## Calculated density and volume per atom of crystals of space group R3m that contain sulfur

Below we give the density and volume per atom for 14 crystals of space group R3m that contain sulfur, as calculated with SevenNet-0 in SevenNet 0.13.0. Unlike the other columns, the mean atomic mass is not a calculated result. It follows from the formula alone.

<table>
<tr><th>crystal</th><th>density (g/cm³)</th><th>volume per atom (Å³)</th><th>mean atomic mass (u)</th></tr>
<tr><td>Al2CS</td><td>2.61</td><td>15.57</td><td>24.51</td></tr>
<tr><td>KNbS3</td><td>3.06</td><td>24.78</td><td>45.64</td></tr>
<tr><td>MnZnS2</td><td>3.62</td><td>21.15</td><td>46.11</td></tr>
<tr><td>BaPbSeS</td><td>5.91</td><td>31.98</td><td>113.89</td></tr>
<tr><td>VSn3TeS7</td><td>4.34</td><td>24.23</td><td>63.26</td></tr>
<tr><td>ZnS</td><td>3.99</td><td>20.25</td><td>48.72</td></tr>
<tr><td>In4CdAs4S</td><td>5.17</td><td>29.02</td><td>90.34</td></tr>
<tr><td>MgZn3S4</td><td>3.46</td><td>20.92</td><td>43.59</td></tr>
<tr><td>MgCdS2</td><td>3.39</td><td>24.60</td><td>50.21</td></tr>
<tr><td>FeBiS3</td><td>6.27</td><td>19.12</td><td>72.20</td></tr>
<tr><td>SnSeS</td><td>4.83</td><td>26.31</td><td>76.58</td></tr>
<tr><td>Zn4HgS5</td><td>4.81</td><td>21.48</td><td>62.24</td></tr>
<tr><td>GeSn4Te4S</td><td>5.87</td><td>30.81</td><td>108.99</td></tr>
<tr><td>Cd2SeS</td><td>4.96</td><td>28.09</td><td>83.96</td></tr>
</table>

The volume per atom ranges from 15.57 Å³ for Al2CS to 31.98 Å³ for BaPbSeS. A higher mean atomic mass mostly goes with a larger volume per atom in this set. Compared with KNbS3, FeBiS3 has a higher mean atomic mass (72.20 u against 45.64 u), yet a smaller volume per atom (19.12 Å³ against 24.78 Å³), contrary to the trend. For the 3 entries that contain selenium, the average volume per atom comes to 28.79 Å³, while the remaining entries average 22.90 Å³.